# Minimum direct gaps of crystals of space group P4_32_12

For 7 crystals of space group P4_32_12 we compute the minimum direct gaps with HSE06@PBE, using GPAW, and collect the results in the table below. The crystal structures used here come from an earlier relaxation with PBE. The column of mean atomic masses follows from the formulas and owes nothing to the calculations.

```
crystal	minimum direct gap (eV)	mean atomic mass (u)
Ge	0.7	72.63
TeSe2	1.5	95.18
Si	2.0	28.09
TeO2	4.0	53.20
GeO2	4.9	34.88
C	6.9	12.01
SiO2	7.3	20.03
```

For the minimum direct gap, SiO2 marks the upper end of the table at 7.3 eV, and Ge marks the lower end at 0.7 eV. A larger minimum direct gap tends to go with a lower mean atomic mass in this table. One exception concerns TeSe2 and Ge: TeSe2 has the larger minimum direct gap, 1.5 eV compared with 0.7 eV, but its mean atomic mass, 95.18 u, is higher than the 72.63 u of Ge.